Here you'll find 6 point defects in crystals that contain oxygen. For each, the maximum atomic spin moment and distance to the site's neighbours were calculated with r2SCAN0 in the unnamed plane-wave code.

| crystal | crystal structure | defect | max. spin moment of an atom (μB) | mean distance to neighbours (Å) |
|---|---|---|---|---|
| Ba3V2O8 | R-3m | 12.5% P | 0.4 | 2.248 |
| YGaO3 | Pnma | Zn-doped, cell of 40 atoms | 0.2 | 2.016 |
| InGaZnO4 | R3m | Li-doped, cell of 49 atoms | 0.4 | 1.996 |
| Ca2PtO4 | Pbam | N-doped, cell of 28 atoms | 0.7 | 1.988 |
| BaNiO3 | P6_3mc | Au-doped, cell of 30 atoms | 1.3 | 1.975 |
| GeO2 | P4_2/mnm | Rh-doped, cell of 48 atoms | 0.6 | 1.936 |

At 1.3 μB, the maximum atomic spin moment of Au-doped BaNiO3 is the largest maximum atomic spin moment here. The smallest maximum atomic spin moment is that of Zn-doped YGaO3, at 0.2 μB. The distance to the site's neighbours and the maximum atomic spin moment mostly move in opposite directions, so a larger distance to the site's neighbours usually means a smaller maximum atomic spin moment. Ba3V2O8 with 12.5% P and Zn-doped YGaO3 go against the trend. With 2.248 Å against 2.016 Å, Ba3V2O8 with 12.5% P has the larger distance to the site's neighbours, yet its maximum atomic spin moment of 0.4 μB is larger than the 0.2 μB of Zn-doped YGaO3.